Calculated band gaps for a set of crystals that contain oxygen

For 9 crystals that contain oxygen, the band gaps given here were obtained from calculations with HSE06, performed in VASP. The crystal structures used in these calculations had previously been relaxed with PBE. The column for mean atomic mass is derived from the composition of each crystal rather than from the calculations.

```
crystal	structure	mean atomic mass (u)	band gap (eV)
La4TeS3O4	Cm	70.3	1.61
KLaHf2O6	P4/mmm	63.1	4.91
LaYGa2O6	R32	46.3	5.22
NaTi2BiO6	P4mm	42.4	4.06
PbSbAsO6	P312	55.5	3.20
RuWO5	Amm2	52.1	0.00
BaMgTi2O6	Pmm2	35.3	4.27
NbAsO4	Cmcm	38.6	2.33
Y4TeSeO4	Cmmm	62.6	2.35
```

Within this table, the mean atomic mass and the band gap show no clear relation to each other. The largest band gap in the table belongs to LaYGa2O6, with 5.22 eV. The smallest band gap is that of RuWO5, with 0.00 eV. For KLaHf2O6 the mean atomic mass is 63.1 u and for Y4TeSeO4 it is 62.6 u, almost the same value, while the band gap amounts to 4.91 eV for the former and 2.35 eV for the latter.